**Crystals that contain gallium: effective electron mass, minimum direct gap and effective hole mass**

Listed here are 9 crystals that contain gallium with their effective electron mass, minimum direct gap and effective hole mass, calculated at the r2SCAN level using GPAW. All structures had first been relaxed using PBEsol. The column of mean atomic masses is derived from the formulas alone.

| crystal | mean atomic mass (u) | electron mass (mₑ) | minimum direct gap (eV) | hole mass (mₑ) |
|---|---|---|---|---|
| Al2GaBN4 (Pm) | 23.8 | 0.4 | 4.303 | 0.68 |
| LuAlGa2O6 (R3) | 43.7 | 0.3 | 3.967 | 2.06 |
| ScGaO3 (R3m) | 32.5 | 0.3 | 2.608 | 0.73 |
| Al2Ga5InN8 (I-4m2) | 39.3 | 0.2 | 2.282 | 0.50 |
| NaGaTe2 (I-42d) | 87.0 | 0.2 | 2.015 | 0.42 |
| ZnGa2Te4 (I-4) | 102.2 | 0.3 | 1.585 | 0.23 |
| GaInP2 (Cm) | 61.6 | 0.1 | 1.567 | 0.21 |
| AlGaIn4P6 (Cm) | 61.8 | 0.1 | 1.498 | 0.22 |
| AlGa2Sb3 (I-4m2) | 88.6 | 0.1 | 0.839 | 0.12 |

The table shows a general trend of larger effective hole masses in crystals with larger minimum direct gaps. The tendency does not hold for Al2GaBN4 and LuAlGa2O6. The minimum direct gap is 4.303 eV for Al2GaBN4 and 3.967 eV for LuAlGa2O6, so it is larger for Al2GaBN4, whereas the effective hole mass of Al2GaBN4 (0.68 mₑ) is smaller than that of LuAlGa2O6 (2.06 mₑ).